**Crystals of space group R3c: formation energy and minimum direct gap**

For 12 crystals of space group R3c, the table gives formation energy and minimum direct gap. The values come from r2SCAN calculations run in GPAW.

| crystal | formation energy (eV/atom) | minimum direct gap (eV) |
|---|---|---|
| Ag3PS3 | -0.1749 | 2.0 |
| Ag3BiS3 | -0.2310 | 1.6 |
| HfZnO3 | -2.8615 | 4.3 |
| Au3PS3 | -0.1037 | 2.1 |
| CsGeF3 | -2.6243 | 4.7 |
| Ag3AsSe3 | -0.1313 | 1.4 |
| K3SbSe4 | -1.0364 | 1.8 |
| Ag3AsS3 | -0.1779 | 1.8 |
| AlBiO3 | -2.2359 | 3.5 |
| AlInO3 | -2.4991 | 3.2 |
| ScBiO3 | -2.5436 | 3.7 |
| CsSnF3 | -2.6680 | 4.2 |

Crystals with a larger minimum direct gap mostly have a lower formation energy. Compare Au3PS3 with Ag3BiS3. Au3PS3 has the larger minimum direct gap, 2.1 eV against 1.6 eV, and still its formation energy of -0.1037 eV/atom is higher than the -0.2310 eV/atom of Ag3BiS3. Split by whether they contain silver, the crystals differ in mean minimum direct gap: 1.7 eV for those 4, 3.4 eV for the others. Minimum direct gap ranges from 1.4 eV for Ag3AsSe3 up to 4.7 eV for CsGeF3.